## Crystals of three elements and their computed net spin moment per atom and mean nearest-neighbour distance

Below are net spin moment per atom and mean nearest-neighbour distance of 10 crystals of three elements. They come from PBE calculations run in VASP 6.6.1.

```
crystal   structure  net moment per atom (μB)  mean nearest-neighbour distance (Å)
LiRhF6          R-3                     0.250                               1.9091
Fe3Co2Pt      P-3m1                     2.087                               2.4707
NaCrN2        I-42d                     0.242                               1.9580
NbMoO4       P2_1/c                     0.488                               2.0456
VCrO3           R-3                     0.200                               1.9785
HfVO4          Cmmm                     0.167                               1.9707
Ta3Fe3S8       R-3m                     0.569                               2.2867
Ti3V5C4        P3m1                     0.095                               2.1804
VSn3S8         R-3m                     0.083                               2.4896
IrMoO4         Cmmm                     0.163                               1.9924
```

- The net spin moment per atom ranges from 0.083 μB for VSn3S8 to 2.087 μB for Fe3Co2Pt.
- In these data, the net spin moment per atom does not follow the mean nearest-neighbour distance in any clear way.
- Fe3Co2Pt and VSn3S8 have nearly the same mean nearest-neighbour distance, 2.4707 Å and 2.4896 Å. Their net spin moment per atom differs clearly: 2.087 μB against 0.083 μB.